### Calculated values of Fermi velocity and density of states near the Fermi level for crystals of three elements

We calculated the Fermi velocity and density of states near the Fermi level of 14 crystals of three elements with PW91, using SIESTA, and collect the results in the table below. The structures entering the calculations were taken from an earlier relaxation with PBEsol.

```json
[
  {"crystal": "MnCo2Si (Heusler)", "mean Fermi velocity (×10⁵ m/s)": 5.310, "DOS within 0.2 eV of the Fermi level (states/eV per atom)": 0.3},
  {"crystal": "Ga2RhRu (P4/mmm)", "mean Fermi velocity (×10⁵ m/s)": 6.298, "DOS within 0.2 eV of the Fermi level (states/eV per atom)": 0.3},
  {"crystal": "HfMoN2 (P-6m2)", "mean Fermi velocity (×10⁵ m/s)": 4.769, "DOS within 0.2 eV of the Fermi level (states/eV per atom)": 0.4},
  {"crystal": "In2SbP (R-3m)", "mean Fermi velocity (×10⁵ m/s)": 8.131, "DOS within 0.2 eV of the Fermi level (states/eV per atom)": 0.5},
  {"crystal": "MnCrC2 (Amm2)", "mean Fermi velocity (×10⁵ m/s)": 3.659, "DOS within 0.2 eV of the Fermi level (states/eV per atom)": 0.5},
  {"crystal": "MnRh2Ge (Heusler)", "mean Fermi velocity (×10⁵ m/s)": 4.027, "DOS within 0.2 eV of the Fermi level (states/eV per atom)": 0.5},
  {"crystal": "NbMnC2 (Amm2)", "mean Fermi velocity (×10⁵ m/s)": 3.660, "DOS within 0.2 eV of the Fermi level (states/eV per atom)": 0.5},
  {"crystal": "Al2CoRu (P4/mmm)", "mean Fermi velocity (×10⁵ m/s)": 3.892, "DOS within 0.2 eV of the Fermi level (states/eV per atom)": 0.6},
  {"crystal": "Fe2NiPt (Pmmm)", "mean Fermi velocity (×10⁵ m/s)": 4.361, "DOS within 0.2 eV of the Fermi level (states/eV per atom)": 0.6},
  {"crystal": "WMoSi (half-Heusler)", "mean Fermi velocity (×10⁵ m/s)": 5.140, "DOS within 0.2 eV of the Fermi level (states/eV per atom)": 0.7},
  {"crystal": "Fe2CoPt (Pmmm)", "mean Fermi velocity (×10⁵ m/s)": 3.136, "DOS within 0.2 eV of the Fermi level (states/eV per atom)": 1.0},
  {"crystal": "Co2CuW (P3m1)", "mean Fermi velocity (×10⁵ m/s)": 2.724, "DOS within 0.2 eV of the Fermi level (states/eV per atom)": 1.1},
  {"crystal": "Co2RhRu (P4/mmm)", "mean Fermi velocity (×10⁵ m/s)": 3.647, "DOS within 0.2 eV of the Fermi level (states/eV per atom)": 1.3},
  {"crystal": "Ag2RhRu (P4/mmm)", "mean Fermi velocity (×10⁵ m/s)": 2.509, "DOS within 0.2 eV of the Fermi level (states/eV per atom)": 1.7}
]
```

A higher Fermi velocity is, for most of the crystals, accompanied by a lower density of states near the Fermi level. For WMoSi and MnCrC2 the trend is reversed: WMoSi has the higher Fermi velocity of the two (5.140 ×10⁵ m/s against 3.659 ×10⁵ m/s), while its density of states near the Fermi level is higher (0.7 states/eV per atom against 0.5 states/eV per atom).